Point defects in crystals that contain sulfur: maximum gap near the Fermi level, change in volume per atom and distance to the site's neighbours

The table below lists maximum gap near the Fermi level, change in volume per atom and distance to the site's neighbours for 10 point defects in crystals that contain sulfur, calculated with GFN1-xTB in tblite 0.8.0.

```
crystal    crystal structure                                              defect  max. gap near the Fermi level (eV)  change in volume (%)  mean distance to neighbours (Å)
WS2                 P6_3/mmc                          Si-doped, cell of 24 atoms                                 1.3                   1.3                           2.3053
TiS2                I4_1/amd                          Sc-doped, cell of 24 atoms                                 0.2                   0.3                           2.4304
WSeS                    P3m1                          Mo-doped, cell of 36 atoms                                 1.3                   0.3                           2.4507
MoS2                P6_3/mmc    12.5% Nb, +1% biaxial strain in the (0001) plane                                 1.2                  −1.0                           2.4127
WMoSe2S2               P-6m2  12.5% As, +1.5% biaxial strain in the (0001) plane                                 0.7                  −1.1                           2.5815
W2Se3S                  P3m1                           P-doped, cell of 24 atoms                                 0.5                  −1.4                           2.4610
WMo3Se5S3               P3m1                                            6.67% As                                 0.8                  −1.9                           2.5744
Mo2SeS3                   Cm                                            12.5% Ta                                 1.0                  −2.2                           2.4762
W2SeS3                 P-3m1                                            16.7% As                                 0.4                  −2.5                           2.5308
W2Mo2Se7S                 Pm                          As-doped, cell of 24 atoms                                 0.7                  −2.9                           2.6000
```

In most pairs of crystals, the one with the larger distance to the site's neighbours has the smaller change in volume per atom. WMoSe2S2 with 12.5% As and Mo2SeS3 with 12.5% Ta run against this tendency. WMoSe2S2 with 12.5% As has the larger distance to the site's neighbours, 2.5815 Å against 2.4762 Å, yet its change in volume per atom is larger: −1.1 % against −2.2 %.

Values of change in volume per atom range from −2.9 % for As-doped W2Mo2Se7S to 1.3 % for Si-doped WS2. Mo-doped WSeS and P-doped W2Se3S have nearly the same distance to the site's neighbours, 2.4507 Å and 2.4610 Å, but clearly different change in volume per atom: 0.3 % against −1.4 %. Averaged over the 7 crystals that contain selenium, change in volume per atom is −1.7 %. Over the other crystals it is 0.2 %.